Crystals of space group R3m: minimum direct gap, electronic permittivity and maximum zone-centre phonon frequency without LO shift

For 15 crystals of space group R3m the table gives minimum direct gap, electronic permittivity and maximum zone-centre phonon frequency without LO shift. The numbers were calculated with PBEsol, run in VASP 6.6.1.

| crystal | minimum direct gap (eV) | electronic relative permittivity | max. phonon at Γ, no LO shift (cm⁻¹) |
|---|---|---|---|
| BaSrBrN | 1.49 | 5.544 | 364.52 |
| GaBN2 | 3.31 | 5.444 | 1067.42 |
| Mg3CdSe3S | 2.01 | 5.124 | 315.08 |
| ZnBe3Se4 | 2.75 | 6.383 | 560.30 |
| YGaN2 | 1.41 | 7.535 | 644.07 |
| ZnPbTeSe | 1.32 | 9.172 | 191.81 |
| LiAgCl2 | 2.22 | 3.227 | 338.39 |
| AgCSN | 2.52 | 3.789 | 2191.92 |
| Sc2AlGaN4 | 1.37 | 9.198 | 703.87 |
| B5Sb2AsP2 | 1.32 | 10.457 | 775.09 |
| LiBrO3 | 3.56 | 2.897 | 799.03 |
| KPCO | 3.55 | 2.658 | 1794.02 |
| AlB4P4N | 1.88 | 8.570 | 892.87 |
| Zn3CdSeS3 | 1.43 | 6.505 | 307.23 |
| NaLiBrCl | 4.48 | 3.009 | 306.35 |

A higher electronic permittivity usually comes with a smaller minimum direct gap here, with some exceptions. Take GaBN2 and LiAgCl2: the electronic permittivity is higher for GaBN2 (5.444 against 3.227), but the minimum direct gap is larger (3.31 eV against 2.22 eV). The mean minimum direct gap is 3.42 eV for the 3 crystals that contain lithium and 2.03 eV for all the others.